Calculated volume per atom and band gap of crystals of four elements

The following table gives calculated values of volume per atom and band gap for 11 crystals of four elements. All values were obtained with r2SCAN in VASP 6.6.1.

\begin{tabular}{lrrr}
\hline
crystal & structure & volume per atom (Å³) & band gap (eV) \\
\hline
Hf5Ge3PbC3 & P3m1 & 20.155 & 0.000 \\
ZrAlWC & P-3m1 & 15.012 & 0.000 \\
HfTaWN3 & P3m1 & 10.756 & 0.000 \\
V2IrRuO6 & R3 & 10.318 & 0.000 \\
InCuAu2Sn4 & P2/m & 23.354 & 0.000 \\
HgPb5Se2S4 & P-6m2 & 32.546 & 0.288 \\
Sc2TiBiO6 & R3 & 12.556 & 0.582 \\
AlGa2SbAs2 & Pm & 24.797 & 0.597 \\
YScIn2N4 & Pmm2 & 12.886 & 1.854 \\
ScTaGe2O6 & Fm-3m & 12.879 & 1.944 \\
LuScAl2O6 & P2\_1/c & 11.114 & 3.704 \\
\hline
\end{tabular}

The mean band gap is 2.021 eV among the 4 crystals that contain scandium and 0.126 eV among those that do not. Comparing the band gap with the volume per atom across the table reveals no consistent pattern.